We calculate the volume per atom, density and formation energy of 8 crystals that contain phosphorus with r2SCAN+SOC, using the unnamed plane-wave code, and collect the results in the table below.

| crystal | structure | volume per atom (Å³) | density (g/cm³) | formation energy (eV/atom) |
|---|---|---|---|---|
| Th4As3PTe4 | I-42m | 27.4 | 8.6 | −1.35 |
| Nb2V2Si4As3P | I4mm | 15.0 | 6.1 | −0.55 |
| Mo2P3 | P-6m2 | 15.6 | 6.1 | −0.61 |
| TaNbP2 | Pmma | 16.1 | 8.7 | −0.63 |
| BaLiP | P-62m | 26.0 | 3.7 | −1.03 |
| WP2 | C2/m | 14.7 | 9.3 | −0.36 |
| TaNbP2 | P4/mmm | 16.1 | 8.6 | −0.59 |
| Ta2V2Si4As3P | I4mm | 14.9 | 7.7 | −0.50 |

- Crystals with a larger volume per atom mostly have a lower formation energy.
- A comparison of TaNbP2 (P4/mmm) and Mo2P3 runs against this tendency. TaNbP2 (P4/mmm) has the larger volume per atom of the two (16.1 Å³ against 15.6 Å³), while its formation energy (−0.59 eV/atom) is higher than that of Mo2P3 (−0.61 eV/atom).
- Among the crystals, Th4As3PTe4 reaches the largest volume per atom with 27.4 Å³, while WP2 shows the smallest volume per atom with 14.7 Å³.

We do not establish here that all of these crystals can be made. Some of them exist only on paper.